# Calculated mean nearest-neighbour distance, band gap, electron affinity and ionisation energy of films with (001) faces that contain oxygen

This table records the mean nearest-neighbour distance, band gap, electron affinity and ionisation energy calculated for 10 films with (001) faces that contain oxygen. VASP was used with r2SCAN throughout.

| crystal | crystal structure | film | mean nearest-neighbour distance (Å) | band gap (eV) | electron affinity (eV) | ionisation energy (eV) |
|---|---|---|---|---|---|---|
| MgNiO2(001) | – | 8 Å, Ni at the surface | 2.06 | 0.699 | 3.6 | 4.337 |
| ScTaO4(001) | P2_1 | 10.3 Å | 1.99 | 3.705 | 1.0 | 4.662 |
| CdO(001) | rock salt | 7.1 Å | 2.35 | 0.271 | 4.7 | 4.991 |
| SnO2(001) | P4_2/mnm | 8.0 Å | 2.00 | 1.060 | 5.6 | 6.686 |
| Al2O3(001) | C2/m | 10.9 Å | 1.76 | 3.580 | 3.3 | 6.849 |
| NbInO4(001) | P2/c | 7.7 Å | 1.93 | 3.076 | 3.8 | 6.864 |
| Al4GeO8(001) | C2/m | 22.7 Å | 1.79 | 2.823 | 4.0 | 6.872 |
| TiGeO4(001) | P2_1/c | 4.9 Å | 1.81 | 2.835 | 4.5 | 7.367 |
| BiPO4(001) | Cmcm | 7.2 Å | 1.66 | 4.585 | 2.9 | 7.443 |
| SiO2(001) | P4_12_12 | 5.3 Å | 1.56 | 4.050 | 4.2 | 8.261 |

No crystal in the table had an ionisation energy above that of SiO2(001), which was 8.261 eV, or below that of MgNiO2(001), which was 4.337 eV. Where the ionisation energy was higher, the mean nearest-neighbour distance was usually smaller. The tendency did not hold for TiGeO4(001) and Al2O3(001). TiGeO4(001) had an ionisation energy of 7.367 eV and a mean nearest-neighbour distance of 1.81 Å, while Al2O3(001) had 6.849 eV and 1.76 Å, so the higher ionisation energy came with the larger mean nearest-neighbour distance.